Calculated longitudinal speed of sound and mean nearest-neighbour distance of crystals that contain cadmium

The table below gives longitudinal speed of sound and mean nearest-neighbour distance for 17 crystals that contain cadmium, calculated with PBE using the unnamed plane-wave code. Unlike the other columns, the mean atomic mass does not come from the calculations but from the formula of each crystal. Calculations of this kind do not tell us whether all of these crystals can actually be made. Some of them exist only on paper.

\begin{tabular}{lrrrr}
\hline
crystal & structure & longitudinal speed of sound (km/s) & mean atomic mass (u) & mean nearest-neighbour distance (Å) \\
\hline
CdHgS2 & Pmn2\_1 & 3.5 & 94.28 & 2.573 \\
CdO & P6\_3mc & 4.3 & 64.20 & 2.222 \\
Zn3CdSeS3 & Cm & 4.6 & 60.46 & 2.393 \\
ZnCdP4 & F222 & 4.8 & 50.28 & 2.325 \\
CdAg2GeSe4 & I-42m & 3.5 & 89.58 & 2.520 \\
ZnCdSiS4 & Imma & 5.2 & 47.73 & 2.379 \\
Nb2ZnCdO7 & C2 & 4.6 & 43.24 & 1.915 \\
V2Cd2O7 & C2/m & 5.1 & 39.88 & 1.816 \\
Cd2Sn2AsP3 & C2 & 4.3 & 78.76 & 2.574 \\
ZnCd2HgSe4 & Cm & 3.4 & 100.83 & 2.585 \\
CdTe & rock salt & 3.2 & 120.00 & 3.063 \\
Cd2SeS & R-3m & 4.1 & 83.96 & 2.791 \\
ZnCd3O4 & Pm-3m & 5.1 & 58.33 & 2.341 \\
Cd2Hg3Te3Se2 & Cm & 2.9 & 136.73 & 2.752 \\
Mg2ZnCdO4 & Amm2 & 5.7 & 36.30 & 2.005 \\
Zn3Cd2Te3Se2 & R3m & 3.5 & 96.17 & 2.658 \\
YCd4PO4 & P4/mmm & 4.6 & 63.35 & 2.344 \\
\hline
\end{tabular}

The longitudinal speed of sound ranges from 2.9 km/s for Cd2Hg3Te3Se2 to 5.7 km/s for Mg2ZnCdO4. The longitudinal speed of sound and the mean atomic mass mostly move in opposite directions: a higher longitudinal speed of sound usually comes with a lower mean atomic mass. ZnCd3O4 and Nb2ZnCdO7 are an example where the tendency fails: the longitudinal speed of sound of ZnCd3O4 is higher (5.1 km/s against 4.6 km/s), and still its mean atomic mass, 58.33 u, is higher than the 43.24 u found for Nb2ZnCdO7. On average, the longitudinal speed of sound is 3.2 km/s for the 3 crystals that contain tellurium, and 4.5 km/s for the rest.